**Results of a calculation of maximum atomic spin moments for crystals that contain nickel**

For this numerical experiment the maximum atomic spin moments of 17 crystals that contain nickel were calculated with PBE, using SIESTA, and the results are collected in the following table. The structures used here were not relaxed in the present calculations but had previously been relaxed with PBEsol. The mean atomic mass in the table is not a result of the calculations but follows directly from the chemical formula.

<table>
<tr><th>crystal</th><th>max. spin moment of an atom (μB)</th><th>mean atomic mass (u)</th></tr>
<tr><td>CoNiB (Fmmm)</td><td>0.7</td><td>42.81</td></tr>
<tr><td>Na2LiNi3O6 (P-1)</td><td>0.8</td><td>27.08</td></tr>
<tr><td>FeNiPt2 (P-6m2)</td><td>2.9</td><td>126.17</td></tr>
<tr><td>CoNiRu2 (Pmmm)</td><td>1.0</td><td>79.94</td></tr>
<tr><td>Mn2FeCoNi2Pt2 (P4mm)</td><td>3.4</td><td>91.53</td></tr>
<tr><td>CoNi8Ru3 (Pmmm)</td><td>1.3</td><td>69.31</td></tr>
<tr><td>Co4NiPt3B4 (Amm2)</td><td>1.4</td><td>76.91</td></tr>
<tr><td>Ni2Rh3Ru (C2/m)</td><td>0.2</td><td>87.86</td></tr>
<tr><td>FeNi2Pt3 (P2/m)</td><td>3.0</td><td>126.41</td></tr>
<tr><td>CoNi4Ru3 (P2/m)</td><td>1.7</td><td>74.61</td></tr>
<tr><td>CoNiCu2 (P3m1)</td><td>1.6</td><td>61.18</td></tr>
<tr><td>NiCuO4 (Imma)</td><td>0.0</td><td>31.04</td></tr>
<tr><td>CoNi8Pt3 (Pmmm)</td><td>1.8</td><td>92.81</td></tr>
<tr><td>CoNiPt2 (I4/mmm)</td><td>1.9</td><td>126.95</td></tr>
<tr><td>Co3Ni3N2 (P321)</td><td>0.7</td><td>47.61</td></tr>
<tr><td>Ni4Rh (Immm)</td><td>0.7</td><td>67.54</td></tr>
<tr><td>MnCoNi3Pd3 (P-4m2)</td><td>3.6</td><td>76.15</td></tr>
</table>

The mean atomic mass and the maximum atomic spin moment broadly rise together: crystals whose mean atomic mass is higher usually also have a larger maximum atomic spin moment. An exception to the trend appears when Ni2Rh3Ru is compared with CoNiCu2. The mean atomic mass of Ni2Rh3Ru, 87.86 u, is higher than that of CoNiCu2, 61.18 u, and still its maximum atomic spin moment is smaller, 0.2 μB against 1.6 μB. At the upper end of the maximum atomic spin moment values stands MnCoNi3Pd3 with 3.6 μB, and at the lower end stands NiCuO4 with 0.0 μB. If only the 3 crystals that contain iron are considered, the average maximum atomic spin moment is 3.1 μB, whereas the other crystals give an average of 1.2 μB.